Calculated volume per atom and band gap of crystals that contain sulfur

Here we compare 11 crystals that contain sulfur by their volume per atom and band gap. The values are not measured but calculated, with LDA+U in VASP 6.6.1.

```
crystal     structure  volume per atom (Å³)  band gap (eV)
MoSO           P4/nmm                 13.59            0.0
CdS          wurtzite                 24.10            1.0
LiTiS2          P-3m1                 15.20            0.0
SnSO           P4/nmm                 15.13            0.0
Sc2Ti2S7         C2/m                 22.77            0.8
PbSO           P4/nmm                 16.62            0.0
AlGa2Cu3S6       C2/m                 18.24            0.8
GeSO           P4/nmm                 13.09            0.0
GaCuS2           R-3m                 18.43            0.6
Al2GaCu3S6       C2/m                 18.05            1.1
Mg2TeS          P-4m2                 26.75            1.6
```

There is a tendency for band gap and volume per atom to go together: a larger band gap generally comes with a larger volume per atom. Not every pair fits, however. For Al2GaCu3S6 and Sc2Ti2S7 the band gap is 1.1 eV and 0.8 eV, and the volume per atom is 18.05 Å³ and 22.77 Å³, so the larger band gap here goes with the smaller volume per atom. Looking down the column for volume per atom, we find the largest value for Mg2TeS (26.75 Å³) and the smallest for GeSO (13.09 Å³). In the series GeSO 13.09 Å³, SnSO 15.13 Å³, PbSO 16.62 Å³, only one element changes, moving down its group, and the volume per atom rises at each step.